Below you will find 13 crystals that contain thallium. Their band gap and elastic constant C33 were computed with PBEsol in GPAW 26.7.0. Unlike the other columns, the mean atomic mass is taken from the formula and not from the calculations.

<table>
<tr><th>crystal</th><th>structure</th><th>band gap (eV)</th><th>mean atomic mass (u)</th><th>C33 (GPa)</th></tr>
<tr><td>InTlI2</td><td>P4/mmm</td><td>0.811</td><td>143</td><td>39.4</td></tr>
<tr><td>GaTlTe2</td><td>I4/mcm</td><td>0.000</td><td>132</td><td>69.8</td></tr>
<tr><td>Tl2BrCl</td><td>R-3m</td><td>1.861</td><td>131</td><td>26.2</td></tr>
<tr><td>Tl2BrF</td><td>P4/mmm</td><td>1.161</td><td>127</td><td>50.2</td></tr>
<tr><td>KTlI2</td><td>P-3m1</td><td>2.762</td><td>124</td><td>23.7</td></tr>
<tr><td>AlTlSb2</td><td>P-4m2</td><td>0.000</td><td>119</td><td>61.2</td></tr>
<tr><td>GaInTl2Se4</td><td>I-42m</td><td>0.290</td><td>114</td><td>84.2</td></tr>
<tr><td>KTlBr2</td><td>P-3m1</td><td>3.030</td><td>101</td><td>31.2</td></tr>
<tr><td>CsTiTlBr6</td><td>P3m1</td><td>1.490</td><td>96</td><td>13.8</td></tr>
<tr><td>LiTlGe</td><td>P6_3mc</td><td>0.000</td><td>95</td><td>76.3</td></tr>
<tr><td>Na2Tl</td><td>P6/mmm</td><td>0.000</td><td>83</td><td>53.8</td></tr>
<tr><td>KTlCl2</td><td>P-3m1</td><td>3.503</td><td>79</td><td>38.6</td></tr>
<tr><td>CsTiTlH6</td><td>P3m1</td><td>1.486</td><td>43</td><td>18.7</td></tr>
</table>

If you compare pairs of crystals, the one with the larger band gap mostly has the lower elastic constant C33. Compare KTlCl2 with CsTiTlBr6: KTlCl2 has a larger band gap (3.503 eV versus 1.490 eV), and still its elastic constant C33 of 38.6 GPa is higher than the 13.8 GPa of CsTiTlBr6. We see the same kind of exception with KTlBr2 and CsTiTlH6. With 3.030 eV, KTlBr2 has a larger band gap than CsTiTlH6 at 1.486 eV, but KTlBr2 has an elastic constant C33 of 31.2 GPa, which is higher than the 18.7 GPa found for CsTiTlH6. The series KTlCl2 38.6 GPa, KTlBr2 31.2 GPa, KTlI2 23.7 GPa shows a steady drop in elastic constant C33 as one element moves down its group.